I ran PBEsol calculations in Quantum ESPRESSO on 16 crystals that contain caesium to get their band gaps. The table gives the results. Mean atomic masses follow from the formulas and are given here only for comparison.

| crystal | mean atomic mass (u) | band gap (eV) |
|---|---|---|
| Cs3Ca2Cl7 (I4/mmm) | 60.6 | 5.213 |
| CsF (P6_3/mmc) | 76.0 | 4.733 |
| Cs5Br4Cl (I4/m) | 102.0 | 4.384 |
| CsLaCl4 (R-3m) | 68.9 | 4.369 |
| CsRbIBr (I4/mmm) | 106.3 | 3.499 |
| Cs3VO4 (I-42m) | 64.2 | 3.181 |
| CsRb3O4 (C2) | 56.7 | 1.774 |
| Cs2AgBiCl6 (I4/mmm) | 79.5 | 1.581 |
| Cs2S3N2O3 (Pm) | 43.8 | 1.063 |
| Cs4AgRhC4 (P-3m1) | 79.0 | 0.984 |
| Cs3Cu8Se6 (C2/m) | 81.2 | 0.000 |
| Cs2AuSbCl6 (P4/mmm) | 79.7 | 0.000 |
| CsSi (Cmcm) | 80.5 | 0.000 |
| CsZr2As2 (I4/mmm) | 93.0 | 0.000 |
| CsLaTi2Se6 (P-6m2) | 84.1 | 0.000 |
| CsV2P2 (I4/mmm) | 59.3 | 0.000 |

Cs5Br4Cl and CsLaCl4 are almost equal in band gap, at 4.384 eV and 4.369 eV. Their mean atomic masses, 102.0 u and 68.9 u, are not. The band gap and the mean atomic mass appear unrelated here.

Whether all of these crystals can be made is not something these calculations show. Some of them have only been proposed on paper.